Listed here are 9 crystals that contain fluorine together with their mean nearest-neighbour distance and density, as calculated in SevenNet 0.13.0 at the SevenNet-0+D3(BJ) level. The mean atomic mass is not a calculated result but follows directly from the formula.

```
crystal	mean nearest-neighbour distance (Å)	mean atomic mass (u)	density (g/cm³)
BiF3 (P6_3/mmc)	2.343	66	8.559
SrZnSbF (P4/nmm)	2.628	73	5.650
CsSbF6 (R-3)	2.071	46	4.188
Rb2PdF6 (Fm-3m)	2.194	43	4.101
CsNbF6 (R-3)	2.087	42	3.830
Sc2Br3F3 (R3)	2.281	48	3.500
KSrCO3F (P-6m2)	1.835	29	3.010
NaF (rock salt)	2.313	21	2.817
LiF (rock salt)	2.003	13	2.680
```

Crystals with a larger mean nearest-neighbour distance generally have a higher mean atomic mass as well, though not without exception. NaF does not follow this pattern: its mean nearest-neighbour distance is larger than that of CsSbF6 (2.313 Å against 2.071 Å), yet its mean atomic mass is lower (21 u against 46 u). BiF3 and NaF have almost the same mean nearest-neighbour distance (2.343 Å and 2.313 Å) but clearly different values of mean atomic mass (66 u and 21 u).